Crystals of space group R-3m and their calculated density and formation energy

Calculations with the unnamed code at the r2SCAN+D3(BJ)-ATM level yielded the density and formation energy reported below for 9 crystals of space group R-3m.

```
crystal   density (g/cm³)  formation energy (eV/atom)
CuAg3O2              7.09                       -0.24
Al4C3                3.00                       -0.27
CsCd4P3              5.42                       -0.29
GaS                  3.89                       -0.83
Ti2CN                5.20                       -1.57
YAuO2                8.06                       -2.47
YAgO2                5.80                       -2.50
YCuO2                5.04                       -2.61
Ba3Nb2O8             5.37                       -3.18
```

No systematic connection between the density and the formation energy is apparent in these data. With densities of 5.42 g/cm³ and 5.37 g/cm³, CsCd4P3 and Ba3Nb2O8 are nearly alike in this respect, whereas their formation energies, -0.29 eV/atom and -3.18 eV/atom, are clearly not. The density is highest for YAuO2 (8.06 g/cm³) and lowest for Al4C3 (3.00 g/cm³). The 5 crystals that contain oxygen have a mean density of 6.27 g/cm³, while the remaining ones average 4.38 g/cm³.